Here we look at 11 crystals that contain germanium. The table shows their band gaps. We calculated these values with PBE0, using VASP. All structures had been relaxed in advance. That relaxation used rVV10, a different method. The mean atomic mass was not computed by the program. It is simply worked out from the formula.

| crystal | structure | band gap (eV) | mean atomic mass (u) |
|---|---|---|---|
| GeSiC2 | P-6m2 | 3.0 | 31.2 |
| MgGe3O4 | Amm2 | 2.9 | 38.3 |
| GeS | Pnma | 2.7 | 52.3 |
| GeSnC2 | P-6m2 | 2.2 | 53.8 |
| GeSnS3 | P2_1/c | 2.7 | 57.5 |
| Sc2Ge2Se5 | P-3m1 | 1.9 | 70.0 |
| Ge2Sn2Te3S3 | P2_1 | 1.5 | 86.2 |
| In3GeSbSe7 | P3m1 | 1.2 | 91.0 |
| Sc2Ge2Te5 | P-3m1 | 1.8 | 97.0 |
| ScGe2SbTe5 | P3m1 | 1.3 | 105.6 |
| GeSnTe3 | P2_1/c | 1.3 | 114.8 |

The band gap is largest for GeSiC2. Its value is 3.0 eV. The band gap is smallest for In3GeSbSe7. Its value is 1.2 eV. The band gap and the mean atomic mass tend to move in opposite directions. Where the band gap is larger, the mean atomic mass is usually lower. A few crystals may not follow this. The trend has exceptions, and ScGe2SbTe5 and In3GeSbSe7 are one example. ScGe2SbTe5 has a larger band gap than In3GeSbSe7 (1.3 eV versus 1.2 eV). Still, the mean atomic mass of ScGe2SbTe5 is higher (105.6 u versus 91.0 u). Now split the table into two groups. 4 crystals contain tellurium. Their mean band gap is 1.5 eV. The remaining crystals have a mean band gap of 2.4 eV.